This table holds 10 crystals of three elements. The elastic constant C12, shear modulus, minimum optical phonon frequency and transverse speed of sound shown for each were calculated with PET-MAD-S 1.6 in UPET.

| crystal | structure | C12 (GPa) | shear modulus (GPa) | min. optical phonon at Γ (cm⁻¹) | transverse speed of sound (km/s) |
|---|---|---|---|---|---|
| Tl2BrCl | P4/mmm | 13.12 | 9 | 14.24 | 1.1 |
| VAlGe2 | R3m | 82.51 | 11 | 58.55 | 1.5 |
| La3ScN | Pm-3m | 32.72 | 23 | 71.11 | 2.0 |
| AlGa4Bi5 | I-4 | 25.53 | 24 | 49.33 | 1.8 |
| Zn5Te4Se | I-4 | 32.06 | 25 | 68.47 | 2.1 |
| TlPt5Pb | P4/mmm | 130.03 | 36 | 55.13 | 1.4 |
| Ge2TeSe | P4/mmm | 55.29 | 37 | -128.97 | 2.5 |
| TiNbMo2 | Heusler | 116.18 | 39 | 151.63 | 2.2 |
| HfTiAl4 | F-43m | 43.09 | 96 | 160.16 | 4.1 |
| InB3N4 | P3m1 | 84.26 | 141 | 127.65 | 5.1 |

A higher transverse speed of sound tends to come with a higher shear modulus here, although the pattern is not strict. Compare La3ScN with TlPt5Pb: with transverse speed of sound values of 2.0 km/s and 1.4 km/s, the transverse speed of sound of La3ScN is higher. Its shear modulus, however, is lower, at 23 GPa against 36 GPa. Of all entries, InB3N4 has the highest transverse speed of sound, at 5.1 km/s, and Tl2BrCl the lowest, at 1.1 km/s. The table lists the phonon frequencies. Where one of them is negative, the frequency is in fact imaginary, which shows that this form of the structure is not stable.